Crystals of space group R-3m that contain oxygen and their minimum optical phonon frequency and maximum zone-centre phonon frequency without LO shift

For this table we took 9 crystals of space group R-3m that contain oxygen and ran MACE-MPA-0 calculations in MACE 0.3.16 to get their minimum optical phonon frequency and maximum zone-centre phonon frequency without LO shift. Unlike the other columns, the mean atomic mass needed no calculation, since the formula fixed it.

| crystal | min. optical phonon at Γ (cm⁻¹) | mean atomic mass (u) | max. phonon at Γ, no LO shift (cm⁻¹) |
|---|---|---|---|
| Mg2ScAl3O8 | 182 | 21.6 | 689.7 |
| Mg6CuO7 | -71 | 23.0 | 639.4 |
| TiSiO4 | -191 | 23.3 | 1093.8 |
| KScO2 | 115 | 29.0 | 500.0 |
| HfNb3O8 | 69 | 48.8 | 541.1 |
| BaGeO3 | 70 | 51.6 | 637.6 |
| RhAgO2 | 86 | 60.7 | 522.2 |
| NaAg7O4 | -42 | 70.2 | 492.6 |
| Hf5CO4 | 53 | 96.8 | 501.1 |

Looking down the minimum optical phonon frequency column, Mg2ScAl3O8 came out on top with 182 cm⁻¹, while TiSiO4 was at the other end with -191 cm⁻¹. Between maximum zone-centre phonon frequency without LO shift and minimum optical phonon frequency we found no clear relation in this table. For KScO2 and NaAg7O4 the maximum zone-centre phonon frequency without LO shift was practically the same (500.0 cm⁻¹ and 492.6 cm⁻¹), while the minimum optical phonon frequency was not, with 115 cm⁻¹ for KScO2 and -42 cm⁻¹ for NaAg7O4. When we listed the phonon frequencies, we gave imaginary ones a minus sign. So a negative value in that table meant the structure was not stable in this form.